### Computed band gap, electron affinity and ionisation energy for a set of films that contain indium

Below we give the band gap, electron affinity and ionisation energy for 14 films that contain indium, as calculated with RPBE in GPAW. We relax all crystal structures with PBEsol before these calculations.

```
crystal	crystal structure	film	band gap (eV)	electron affinity (eV)	ionisation energy (eV)
GaInAsN(11-20)	P3m1	3.6 Å	1.444	3.59	5.03
InAs(10-10)	wurtzite	14.9 Å	0.582	4.07	4.65
ScGaIn2N4(11-20)	–	7 Å, Ga at the surface	1.456	4.10	5.56
YScIn2N4(11-20)	–	7 Å, Y at the surface	1.264	2.80	4.07
In2SeS(100)	Pmn2_1	8.1 Å	1.041	4.29	5.33
GaInN2(010)	Cm	8.4 Å	0.861	4.46	5.32
GaInTe5(100)	I-4	7.9 Å	1.254	3.97	5.23
AlGa3In2N6(10-10)	P31m	14.8 Å	1.344	3.92	5.27
AlIn2P3(010)	Imm2	18.2 Å	1.341	3.88	5.22
In2SbP(11-20)	R3m	4.4 Å	1.622	3.22	4.84
In2SbAs(11-20)	P3m1	4.4 Å	1.582	3.44	5.02
ScAlIn2N4(11-20)	–	7 Å, Al at the surface	1.495	3.93	5.43
GaIn2P3(100)	I-4m2	8.1 Å	1.272	3.86	5.14
In2SbN(11-20)	R3m	3.9 Å	1.124	3.51	4.63
```

GaInN2(010) has the largest electron affinity in the table (4.46 eV), and YScIn2N4(11-20) has the smallest electron affinity (2.80 eV). The ionisation energy and the electron affinity follow a common trend: where the ionisation energy is higher, the electron affinity is usually larger too.

Compared with InAs(10-10), AlIn2P3(010) has a higher ionisation energy (5.22 eV against 4.65 eV), yet a smaller electron affinity (3.88 eV against 4.07 eV), contrary to the trend. We split the table into the 3 crystals that contain antimony and the others. Their mean electron affinity is 3.39 eV and 3.90 eV, respectively.